**Calculated formation energy, density and lattice parameter a of crystals of space group P3m1 that contain selenium**

Here we consider 9 crystals of space group P3m1 that contain selenium and report their formation energy, density and lattice parameter a, which were calculated at the LDA level with CP2K.

| crystal | formation energy (eV/atom) | density (g/cm³) | a (Å) |
|---|---|---|---|
| SiSeS | −0.54 | 4.1 | 3.35 |
| TiSeS | −1.37 | 4.7 | 3.38 |
| Sn3SeS5 | −0.46 | 5.0 | 3.67 |
| In4TeSeS2 | −0.49 | 5.4 | 3.99 |
| Cd4Pb2Se3S3 | −0.47 | 5.8 | 4.21 |
| ZnPbSe2 | −0.42 | 6.4 | 3.99 |
| Cd2SnTeSe2 | −0.37 | 7.1 | 4.12 |
| HgPb5TeSe5 | −0.27 | 7.3 | 5.08 |
| ZnHg3Se2S2 | −0.33 | 7.4 | 4.09 |

A larger lattice parameter a generally goes along with a higher density in this set. Not every pair follows this pattern. Although Cd4Pb2Se3S3 has a larger lattice parameter a than ZnHg3Se2S2, 4.21 Å versus 4.09 Å, its density of 5.8 g/cm³ is lower than that of ZnHg3Se2S2, which is 7.4 g/cm³. If we separate the 3 crystals that contain lead from the rest, their mean lattice parameter a is 4.43 Å, against 3.77 Å for the others. The lattice parameter a ranges from 3.35 Å for SiSeS to 5.08 Å for HgPb5TeSe5.

Because LDA usually gives slightly smaller volumes than measured, the densities obtained with it are slightly too high.